**Surface energy and mean nearest-neighbour distance of films that contain magnesium**

The following table reports the surface energy and mean nearest-neighbour distance of 9 films that contain magnesium. All values were computed at the PET-OMat-S level with UPET.

| crystal | crystal structure | film | surface energy (J/m²) | mean nearest-neighbour distance (Å) |
|---|---|---|---|---|
| MgSiN2(11-20) | R3m | 9.2 Å | 0.94 | 1.777 |
| MgS(10-10) | P6_3mc | 3.4 Å | 0.40 | 2.361 |
| Li2MgPb(0001) | P6_3/mmc | 17.3 Å | 0.26 | 2.879 |
| MgWO4(001) | P2/c | 4.9 Å | 0.99 | 1.834 |
| MgZn2N2(11-20) | P-3m1 | 5.0 Å | 1.61 | 2.058 |
| Mg4TeS3(11-20) | P3m1 | 10.4 Å | 0.36 | 2.461 |
| MgSiAs2(11-20) | P3m1 | 8.0 Å | 0.26 | 2.383 |
| MgFeF4(100) | Cmmm | 10.0 Å | 0.58 | 2.019 |
| Mg4SiGe(11-20) | R-3m | 6.7 Å | 0.79 | 2.721 |

As a rule, though not without exceptions, crystals whose surface energy is higher have a smaller mean nearest-neighbour distance. Not all crystals follow this pattern. The surface energy is higher for MgZn2N2(11-20) (1.61 J/m²) than for MgSiN2(11-20) (0.94 J/m²), whereas the mean nearest-neighbour distance of MgZn2N2(11-20) (2.058 Å) is larger than that of MgSiN2(11-20) (1.777 Å). A further exception is found for Mg4SiGe(11-20) and MgS(10-10). Although Mg4SiGe(11-20) has the higher surface energy (0.79 J/m² against 0.40 J/m²), its mean nearest-neighbour distance is larger than that of MgS(10-10) (2.721 Å against 2.361 Å).